# Computed bulk modulus, transverse speed of sound and shear modulus of elemental crystals

The table covers 7 elemental crystals. Their bulk modulus, transverse speed of sound and shear modulus were not measured but calculated, using PBE+D3(BJ) as implemented in GPAW.

| crystal | structure | bulk modulus (GPa) | transverse speed of sound (km/s) | shear modulus (GPa) |
|---|---|---|---|---|
| Cu | fcc | 165 | 2.6 | 60.98 |
| Au | fcc | 161 | 1.2 | 25.53 |
| Ag | fcc | 112 | 1.8 | 34.54 |
| Al | fcc | 87 | 3.8 | 39.85 |
| Te | Pm-3m | 58 | 1.2 | 10.28 |
| Sb | R-3m | 45 | 2.1 | 30.62 |
| Te | P3_121 | 37 | 1.9 | 24.72 |

Where the shear modulus was higher, the transverse speed of sound was mostly higher too. An example that did not follow was Cu against Al. The shear modulus was 60.98 GPa for Cu and 39.85 GPa for Al, yet the transverse speed of sound of Cu (2.6 km/s) was lower than that of Al (3.8 km/s).